Below are 12 films that contain oxygen with their ionisation energy and band gap, as calculated using SIESTA 5.4.2 with vdW-DF-cx.

```
crystal           crystal structure    film  ionisation energy (eV)  band gap (eV)
Al2CuAgO4(11-20)              P-6m2   4.4 Å                   4.782            1.0
SiGeO4(010)                    Cmmm  12.4 Å                   7.824            1.8
Li2O(311)              antifluorite  12.6 Å                   4.078            2.7
MgO(001)                  rock salt   8.4 Å                   5.065            3.8
ZrO2(010)                    P2_1/c   7.9 Å                   3.542            2.3
HfO2(100)                  P4_2/nmc   5.3 Å                   4.610            2.7
Ta2O5(010)                     Cmmm  19.5 Å                   5.502            0.9
KCaCO3F(11-20)                P-6m2  10.3 Å                   5.692            4.4
SnO2(001)                    rutile   6.4 Å                   6.880            0.5
Ba2SnO4(001)                 I4/mmm  19.9 Å                   3.521            2.3
GeO2(100)                  P4_32_12   5.0 Å                   8.428            3.2
ZnO(001)                  rock salt  14.9 Å                   4.894            1.0
```

Across these crystals, band gap shows no clear dependence on ionisation energy. Of all entries, KCaCO3F(11-20) has the largest band gap at 4.4 eV, while SnO2(001) has the smallest at 0.5 eV.